We report the effective electron mass and minimum direct gap of 7 crystals of three elements. The values were obtained from SCAN calculations in VASP. Structural relaxation was carried out earlier with a separate method, rev-vdW-DF2.

| crystal | structure | electron mass (mₑ) | minimum direct gap (eV) |
|---|---|---|---|
| WMoTe4 | P-6m2 | 0.45 | 1.006 |
| MgGeO2 | P4mm | 0.56 | 1.110 |
| CdSnO2 | P4/nmm | 0.51 | 1.440 |
| MgSnS2 | P4mm | 0.29 | 1.544 |
| MgPbO2 | P4mm | 0.39 | 1.917 |
| MgSn3O4 | P4mm | 0.48 | 2.057 |
| In2B3N5 | Fmm2 | 0.51 | 2.870 |

Of all crystals listed, In2B3N5 has the largest minimum direct gap (2.870 eV), while WMoTe4 has the smallest minimum direct gap (1.006 eV). For these crystals, knowing the minimum direct gap says little about the effective electron mass.